Table of volume per atom and net spin moment per atom for crystals of four elements

I computed the volume per atom and net spin moment per atom of 10 crystals of four elements at the WC level with Quantum ESPRESSO 7.5, and the table below summarizes the values.

```
crystal,structure,volume per atom (Å³),net moment per atom (μB)
AlCoAgIr,F-43m,13.773,0.3
MgCd3Cu2O6,P31m,13.758,0.2
TaRuPb2O6,P4/mmm,12.745,0.1
TaFePb2O6,P4/mmm,12.564,0.4
CoNiPtRu,Pmmm,12.488,0.7
CoNiPdRu,Pmmm,12.459,0.9
AlCoNiIr,F-43m,12.126,0.5
LaRu2BiO6,R32,12.080,0.2
MnCoRuSi,F-43m,11.814,1.0
FeCoRuSi,F-43m,11.744,1.1
```

In this set, the volume per atom is largest for AlCoAgIr and smallest for FeCoRuSi. As a rule, though with some exceptions, I find a smaller volume per atom for crystals whose net spin moment per atom is larger. This does not hold for CoNiPtRu and LaRu2BiO6. Although the net spin moment per atom of CoNiPtRu is larger (0.7 μB compared with 0.2 μB), its volume per atom of 12.488 Å³ is larger than the 12.080 Å³ of LaRu2BiO6. The mean volume per atom is 12.222 Å³ among the 6 crystals that contain ruthenium and 13.055 Å³ among the others.